## Calculated formation energy, Debye temperature and Fermi velocity for crystals of three elements

SIESTA calculations with RPBE gave the formation energy, Debye temperature and Fermi velocity of the 11 crystals of three elements set out in the table.

```
crystal  structure  formation energy (eV/atom)  elastic Debye temperature (K)  mean Fermi velocity (×10⁵ m/s)
TaNbC2      P4/mmm                       -0.65                          622.1                           8.456
TiMoN2       P-3m1                       -1.03                          816.9                           3.535
NaAuHg       P-6m2                       -0.33                          134.2                           9.444
CaLiZn2      F-43m                       -0.11                          238.8                           4.747
ZrW2Mo        P2/m                        0.09                          309.2                           4.761
HfMoN2       P-3m1                       -0.87                          587.5                           3.718
TaWMo2        P2/m                       -0.09                          368.1                           7.242
NaLiHg       P-6m2                       -0.23                          144.5                           7.375
NiPtRu2     P4/mmm                        0.12                          412.0                           2.832
NbGe2Sn      P-4m2                        0.53                          122.4                           3.335
TiAlRu2    Heusler                       -0.74                          463.5                           3.227
```

The highest Debye temperature in the table belongs to TiMoN2 (816.9 K), and the lowest to NbGe2Sn (122.4 K). There is a general tendency in the table for a higher Debye temperature to go with a lower formation energy, although it does not hold for every pair. NiPtRu2 goes against this: its Debye temperature is higher than that of NaAuHg (412.0 K against 134.2 K), yet its formation energy is higher (0.12 eV/atom against -0.33 eV/atom).